The table lists the band gaps of 6 crystals of space group P-42m, calculated with rSCAN in GPAW 26.7.0. Crystal structures come from a prior relaxation with PBEsol. No calculation enters the mean atomic mass, which follows from the formula.

| crystal | mean atomic mass (u) | band gap (eV) |
|---|---|---|
| AlGa2BN4 | 29.16 | 3.5 |
| ScAlGa2N4 | 33.43 | 3.1 |
| Al2GaInP4 | 45.30 | 1.9 |
| ZrHf3O8 | 62.89 | 5.0 |
| Al2GaInN4 | 36.82 | 2.4 |
| AlGaIn2P4 | 56.28 | 1.6 |

The band gap ranges from 1.6 eV for AlGaIn2P4 to 5.0 eV for ZrHf3O8. Across these entries, mean atomic mass and band gap vary without a clear connection. The 3 crystals that contain indium have a mean band gap of 2.0 eV, the others one of 3.9 eV.